## Table of calculated densities of states near the Fermi level: crystals of space group P6_3/mmc

Using PySCF with PBEsol, we calculated the densities of states near the Fermi level of 7 crystals of space group P6_3/mmc. The table summarizes the values. Unlike the other columns, the mean atomic mass comes from the formula alone, not from the calculations.

| crystal | DOS within 0.2 eV of the Fermi level (states/eV per atom) | mean atomic mass (u) |
|---|---|---|
| Al | 0.39 | 27.0 |
| Mn3Ge | 1.04 | 59.4 |
| Cu | 0.30 | 63.5 |
| Mn3Ir | 1.06 | 89.3 |
| Ag | 0.27 | 107.9 |
| EuAgSb | 0.11 | 127.2 |
| EuAuSb | 0.11 | 156.9 |

The density of states near the Fermi level and the mean atomic mass mostly move in opposite directions. A crystal with a higher density of states near the Fermi level usually has a lower mean atomic mass. Compare Mn3Ir and Al: the density of states near the Fermi level is higher for Mn3Ir (1.06 states/eV per atom as opposed to 0.39 states/eV per atom), yet the mean atomic mass of Mn3Ir is higher, at 89.3 u against 27.0 u.